Crystals that contain aluminium and their calculated formation energy and density

The following table contains formation energy and density for 13 crystals that contain aluminium. The values were calculated with UPET at the PET-MAD-S 1.6 level.

```
crystal        structure  formation energy (eV/atom)  density (g/cm³)
Sc2AlInN4           P2/m                       -1.38              5.5
YAlGaN3               Cm                       -1.35              4.9
ScAl2Ga3N6          P31m                       -1.19              4.7
Al2GaBN4            P3m1                       -1.07              4.1
Al3InN4            Pm-3m                       -0.87              5.5
TiNbAl2Ru4          R-3m                       -0.84              8.7
AlGa2P3           P6_3mc                       -0.59              3.5
Al2Ga3InAs4N2         Cm                       -0.46              5.2
AlIn3N4               Pm                       -0.44              6.3
AlMoSi            P3_212                       -0.44              5.9
Al2Cu               Immm                       -0.08              4.6
AlW7                P2/m                        0.01             17.3
Al8Si2GeC3            Cm                        0.10              2.8
```

The density ranges from 2.8 g/cm³ for Al8Si2GeC3 to 17.3 g/cm³ for AlW7. No systematic connection is found between the formation energy and the density of the crystals listed.